Band gaps of crystals of space group P2/m

Here we give the band gaps for 10 crystals of space group P2/m. These are calculated values, obtained with r2SCAN in GPAW 26.7.0. The atomic positions and cell shapes had already been relaxed with PBE, not with the method used for these calculations. The mean atomic mass depends only on the formula, so it is not a result of the calculations.

```
crystal      mean atomic mass (u)  band gap (eV)
Si3SnO8                        28          3.534
GaHgS2Cl                       74          0.985
Sc5InN6                        35          0.950
CaLuAl4Ge4                     61          0.000
ScAlCu2O4                      33          2.254
BaLuAl4Ge4                     71          0.000
Al3Co2CuRu2                    58          0.000
AlCu5                          57          0.000
ScGaCu2O4                      38          1.602
NaLiCo2O4                      26          1.583
```

For the other crystals the mean band gap is 0.323 eV, whereas the 4 crystals that contain oxygen average 2.243 eV. Sorting the table by mean atomic mass shows the band gap mostly decreasing as the mean atomic mass increases. The rule does not hold for every pair. Although GaHgS2Cl has the higher mean atomic mass (74 u, compared with 57 u for AlCu5), its band gap of 0.985 eV is larger than the 0.000 eV of AlCu5.

Some of the crystals considered here exist only on paper, and calculations like these do not show which of them can be made.